Volume per atom and minimum direct gap of crystals that contain thallium

The following table contains calculated values of volume per atom and minimum direct gap for 14 crystals that contain thallium. The calculations were carried out in VASP with PBEsol. The column of mean atomic mass was not produced by the calculations. It is simply worked out from the formula.

| crystal | structure | volume per atom (Å³) | minimum direct gap (eV) | mean atomic mass (u) |
|---|---|---|---|---|
| TlAu3IN | P3m1 | 26.4 | 0.4 | 156.0 |
| TlBr | rock salt | 35.3 | 1.8 | 142.1 |
| TlSbI4 | Cmmm | 44.4 | 0.6 | 139.0 |
| Tl2Au2SnS4 | Ibam | 24.6 | 1.1 | 116.6 |
| TlAgS | Pnma | 23.0 | 0.3 | 114.8 |
| K2TlSbBr6 | Fm-3m | 39.0 | 0.7 | 88.4 |
| KTlO | C2/m | 23.0 | 1.7 | 86.5 |
| K2AlTlBr6 | Fm-3m | 34.2 | 3.1 | 78.9 |
| CsScTl2F6 | I4/m | 19.8 | 4.1 | 70.1 |
| Na2TlAgO2 | I4mm | 17.3 | 1.2 | 65.0 |
| TlCu7O4 | P2/m | 14.1 | 0.6 | 59.4 |
| Mg2AlTlCl8 | Cmmm | 25.8 | 3.7 | 47.0 |
| RbMg2TlF6 | P4/mmm | 13.4 | 4.7 | 45.2 |
| Na2LiTlF6 | Fm-3m | 13.8 | 3.4 | 37.1 |

As a rule, crystals with a higher mean atomic mass are seen to have a larger volume per atom as well, although there are exceptions. Not all crystals follow the trend, as TlAu3IN and K2TlSbBr6 show. The mean atomic mass is higher for TlAu3IN (156.0 u versus 88.4 u), but the volume per atom of TlAu3IN, 26.4 Å³, is smaller than that of K2TlSbBr6, 39.0 Å³.